Crystals of three elements, calculated formation energy, effective electron mass, effective hole mass and minimum direct gap

Values of formation energy, effective electron mass, effective hole mass and minimum direct gap are given for 7 crystals of three elements. All were obtained from PBEsol calculations performed with GPAW.

```
crystal	formation energy (eV/atom)	electron mass (mₑ)	hole mass (mₑ)	minimum direct gap (eV)
NaCaI3 (Pnma)	-1.6422	0.83	1.038	3.5
Cs2GeSe3 (C2/m)	-0.8990	1.35	1.423	1.7
BaLiAs (P-6m2)	-0.9437	0.12	0.131	0.5
Al3In2As5 (Imm2)	-0.3312	0.07	0.147	0.9
NaTlO2 (R-3m)	-1.1389	0.23	1.096	0.8
Na2CuP (Cmcm)	-0.3541	0.24	0.557	0.7
Cs2RbI3 (I4/mmm)	-1.6945	0.34	1.158	3.8
```

The table shows a tendency for the effective hole mass to rise with the minimum direct gap. NaCaI3 departs from this tendency: its minimum direct gap is larger than that of Cs2GeSe3 (3.5 eV against 1.7 eV), yet its effective hole mass is smaller (1.038 mₑ against 1.423 mₑ).